Results for point defects in crystals that contain nitrogen: distance to the site's neighbours and substitution energy

Below are the distance to the site's neighbours and substitution energy of 9 point defects in crystals that contain nitrogen, all calculated with PBE using VASP.

| crystal | crystal structure | defect | mean distance to neighbours (Å) | substitution energy (eV) |
|---|---|---|---|---|
| ScAlN2 | C2/m | Ge-doped, cell of 24 atoms | 2.168 | 3.847 |
| ZrTi2N3 | P-3m1 | Ta-doped, cell of 24 atoms | 2.210 | 1.409 |
| YScInN3 | P3m1 | Ti-doped, cell of 24 atoms | 2.244 | 0.846 |
| Hf2TiCN2 | P-3m1 | Zr-doped, cell of 24 atoms | 2.254 | −0.171 |
| InN | wurtzite | O-doped, cell of 36 atoms | 2.262 | −2.617 |
| MgSiN2 | R-3m | In-doped, cell of 28 atoms | 2.293 | 6.101 |
| Ta6CN2 | P-31m | S-doped, cell of 27 atoms | 2.335 | 2.865 |
| Cu4SnN4 | P-43m | S-doped, cell of 36 atoms | 2.374 | −2.044 |
| Hf2IBrN2 | – | S-doped, sheet, cell of 24 atoms | 2.813 | 1.612 |

In this set, S-doped Hf2IBrN2 has the largest distance to the site's neighbours and Ge-doped ScAlN2 the smallest distance to the site's neighbours, with values of 2.813 Å and 2.168 Å. I see no clear connection between the substitution energy and the distance to the site's neighbours of these crystals.

The defects carry no charge, and each energy is for exchange of atoms with the pure elements.